# Crystals that contain antimony: calculated band gap, effective electron mass and formation energy

This table holds calculated values, not measured ones: the band gap, effective electron mass and formation energy of 9 crystals that contain antimony, obtained with vdW-DF-C09 in SIESTA. I did not calculate the mean atomic mass. It comes directly from the chemical formula. Not all of these crystals are known to be makeable, and calculations of this kind cannot settle that. Some exist only on paper.

```
crystal     structure  band gap (eV)  electron mass (mₑ)  formation energy (eV/atom)  mean atomic mass (u)
CdSb2          Pna2_1            0.7                 0.1                       0.161                   119
SbSeS            C2/m            0.6                 0.2                      −0.332                    78
ScSb3Te5Se         Pm            0.5                 0.2                      −0.455                   113
K4AgAuSbAs         Cm            1.1                 0.3                      −0.464                    82
LiSbSO            R3m            1.5                 0.5                      −1.191                    44
Li2SbPO6          R-3            2.0                 0.6                      −1.866                    26
InSi2SbO8       I-4m2            0.6                 0.3                      −2.015                    35
Li2TaSbO6          R3            2.7                 0.7                      −2.326                    41
Li2TaSbO6         R-3            2.6                 0.6                      −2.334                    41
```

I find the largest effective electron mass for Li2TaSbO6 (R3), 0.7 mₑ, and the smallest for CdSb2, 0.1 mₑ. A higher formation energy usually goes with a smaller effective electron mass here. Compare LiSbSO with InSi2SbO8. Although LiSbSO has the higher formation energy, −1.191 eV/atom against −2.015 eV/atom, its effective electron mass of 0.5 mₑ is larger than that of InSi2SbO8, 0.3 mₑ. If I take the 4 crystals that contain lithium, their effective electron masses average 0.6 mₑ. For the rest of the table the average is 0.2 mₑ.